Calculated elastic constant C44, elastic constant C12, Young's modulus and mean nearest-neighbour distance for crystals of two elements

For 16 crystals of two elements, the elastic constant C44, elastic constant C12, Young's modulus and mean nearest-neighbour distance given below were calculated with MACE-MPA-0 using MACE 0.3.16.

| crystal | structure | C44 (GPa) | C12 (GPa) | Young's modulus (GPa) | mean nearest-neighbour distance (Å) |
|---|---|---|---|---|---|
| CsZn2 | cubic Laves | 4 | 4 | 13.9 | 3.3889 |
| Ge5Sn7 | P3m1 | 12 | 35 | 40.3 | 2.6558 |
| Al5Cu | R-3c | 14 | 74 | 49.6 | 2.7675 |
| BaCa3 | Fm-3m | 15 | 13 | 16.2 | 3.9204 |
| Rh2Bi | antifluorite | 22 | 120 | 59.6 | 2.6831 |
| YS | rock salt | 29 | 26 | 122.0 | 2.7700 |
| InAs | zinc blende | 30 | 45 | 54.4 | 2.6827 |
| Si9Sn | R3m | 34 | 51 | 101.7 | 2.3891 |
| SiGe | wurtzite | 42 | 52 | 116.0 | 2.4175 |
| HfZn3 | I4/mmm | 62 | 87 | 127.7 | 2.7803 |
| CoRh | WC type | 98 | 157 | 298.6 | 2.6001 |
| ZrN | NiAs type | 108 | 112 | 342.1 | 2.3081 |
| HfO2 | rutile | 108 | 177 | 266.6 | 2.0969 |
| Ti2N | rutile | 125 | 155 | 288.6 | 2.0717 |
| FeCo4 | I4/mmm | 125 | 48 | 185.4 | 2.4721 |
| MoB2 | I4_1/amd | 150 | 257 | 366.7 | 1.9649 |

- Of all entries, MoB2 has the highest elastic constant C44 (150 GPa) and CsZn2 has the lowest (4 GPa).
- A higher Young's modulus tends to go with a higher elastic constant C44 in this table.
- The tendency does not hold for CoRh and FeCo4. Although CoRh has the higher Young's modulus, 298.6 GPa compared with 185.4 GPa, its elastic constant C44 of 98 GPa is lower than the 125 GPa of FeCo4.